For this part of the report, 10 crystals that contain phosphorus were calculated with AM05 in SIESTA 5.4.2, and their band gap and formation energy are given in the table.

| crystal | structure | band gap (eV) | formation energy (eV/atom) |
|---|---|---|---|
| AlGa2InSbP3 | Pm | 0.00 | -0.243 |
| CsPH2O4 | P2_1/m | 5.42 | -1.907 |
| TiTlPSe5 | C2/m | 0.80 | -0.589 |
| In2PN | P3m1 | 0.00 | 0.036 |
| GaIn4As4P | I-4m2 | 0.00 | -0.241 |
| Bi4P4TeS5 | P2/m | 0.00 | 0.105 |
| NbCrP8 | C2 | 0.00 | -0.367 |
| Cd2PCl | R-3m | 0.00 | -0.337 |
| In4As3P | Pmm2 | 0.00 | -0.213 |
| Cd3AsP | Cmme | 0.00 | 0.183 |

The formation energy ranged from -1.907 eV/atom for CsPH2O4 to 0.183 eV/atom for Cd3AsP. Crystals with a higher formation energy tended to have a smaller band gap.